## Overview of the calculated density of states near the Fermi level, degree of spin polarisation near the Fermi level and maximum atomic spin moment of crystals that contain platinum

For 8 crystals that contain platinum, the density of states near the Fermi level, degree of spin polarisation near the Fermi level and maximum atomic spin moment were calculated with AM05 using VASP, and the results are given in the table. Prior to these calculations, the structures were relaxed with PBE. The mean atomic mass is not a result of the calculations but follows directly from the chemical formula.

| crystal | structure | mean atomic mass (u) | DOS within 0.2 eV of the Fermi level (states/eV per atom) | degree of spin polarisation (%) | max. spin moment of an atom (μB) |
|---|---|---|---|---|---|
| TiAl2Pt | Heusler | 74 | 0.8 | 46 | 1.277 |
| Fe4Ni2Pt | R-3m | 77 | 1.2 | 75 | 2.813 |
| Al2CoPt | P4/mmm | 77 | 0.4 | 8 | 0.735 |
| Fe2Co2NiPt | P4/mmm | 81 | 1.0 | 68 | 2.760 |
| FeNi2Pt | P-6m2 | 92 | 1.1 | 64 | 2.660 |
| Fe5Pt3 | Im-3m | 108 | 1.4 | 79 | 2.937 |
| ScTaFe3Pt3 | P-4m2 | 122 | 0.7 | 86 | 2.228 |
| CoNiPt2 | Pmmm | 127 | 1.2 | 55 | 1.957 |

Values of the maximum atomic spin moment range from 0.735 μB for Al2CoPt to 2.937 μB for Fe5Pt3. In most cases, the maximum atomic spin moment is larger where the degree of spin polarisation near the Fermi level is higher. Counter to the trend, ScTaFe3Pt3 shows a maximum atomic spin moment of 2.228 μB, which is smaller than the 2.813 μB found for Fe4Ni2Pt, even though ScTaFe3Pt3 has the higher degree of spin polarisation near the Fermi level (86 % against 75 %). A mean maximum atomic spin moment of 2.680 μB is obtained for the 5 crystals that contain iron, and one of 1.323 μB for the rest.